### Data for crystals that contain germanium: densities of states near the Fermi level

I used GPAW with WC to calculate the densities of states near the Fermi level of 11 crystals that contain germanium. The table collects the results. For the structures I relied on a prior relaxation with r2SCAN. The mean atomic mass is listed for reference and follows from the formula alone.

| crystal | DOS within 0.2 eV of the Fermi level (states/eV per atom) | mean atomic mass (u) |
|---|---|---|
| IrRuSiGe (P2_1) | 0.71 | 98.50 |
| CaNi2Ge2 (I4/mmm) | 0.61 | 60.54 |
| RhGe (Pnma) | 0.48 | 87.77 |
| CaCo2Ge2 (I4/mmm) | 0.46 | 60.64 |
| CaGe2 (rutile) | 0.32 | 61.78 |
| GeSnP2 (I-42d) | 0.26 | 63.32 |
| PdPt3Si3Ge (Pm) | 0.25 | 106.07 |
| SrZn2Ge2 (I4/mmm) | 0.23 | 72.73 |
| Al3Pd4Ge (R3) | 0.21 | 72.41 |
| W2Si3Ge (Cm) | 0.11 | 87.43 |
| Ge5Sn (P3m1) | 0.06 | 80.31 |

I see no clear relation between the mean atomic mass and the density of states near the Fermi level in this table. With a mean atomic mass of 87.77 u for RhGe and 87.43 u for W2Si3Ge, the two are close in mean atomic mass. Their density of states near the Fermi level, however, is 0.48 states/eV per atom and 0.11 states/eV per atom.